# A table of computed Fermi velocity and density of states near the Fermi level for crystals of space group R-3m

We report the Fermi velocity and density of states near the Fermi level of 10 crystals of space group R-3m. All values were computed with revPBE in SIESTA. The geometries come from an earlier relaxation with PBEsol.

| crystal | mean Fermi velocity (×10⁵ m/s) | DOS within 0.2 eV of the Fermi level (states/eV per atom) |
|---|---|---|
| NiPt | 3.40 | 1.41 |
| CoNiRu2 | 3.51 | 1.27 |
| AlCo | 3.31 | 0.90 |
| IrMo | 6.37 | 0.79 |
| AuPd | 5.46 | 0.59 |
| Ta2BP | 4.55 | 0.37 |
| AlCu | 9.72 | 0.30 |
| MgCu3 | 10.29 | 0.29 |
| LiMoO2 | 6.59 | 0.24 |
| CoPtO2 | 6.27 | 0.17 |

MgCu3 has the highest Fermi velocity in the table, at 10.29 ×10⁵ m/s. AlCo has the lowest, at 3.31 ×10⁵ m/s. A higher density of states near the Fermi level usually goes with a lower Fermi velocity in this set. Compare AlCu with CoPtO2. The density of states near the Fermi level is higher for AlCu (0.30 states/eV per atom against 0.17 states/eV per atom). The Fermi velocity is higher for AlCu (9.72 ×10⁵ m/s against 6.27 ×10⁵ m/s). IrMo and Ta2BP form one more exception. The higher density of states near the Fermi level belongs to IrMo (0.79 states/eV per atom, compared with 0.37 states/eV per atom for Ta2BP). The Fermi velocity of IrMo, at 6.37 ×10⁵ m/s, is higher than the 4.55 ×10⁵ m/s found for Ta2BP. The mean Fermi velocity is 4.36 ×10⁵ m/s over the 3 crystals that contain cobalt. It is 6.63 ×10⁵ m/s over the remaining crystals.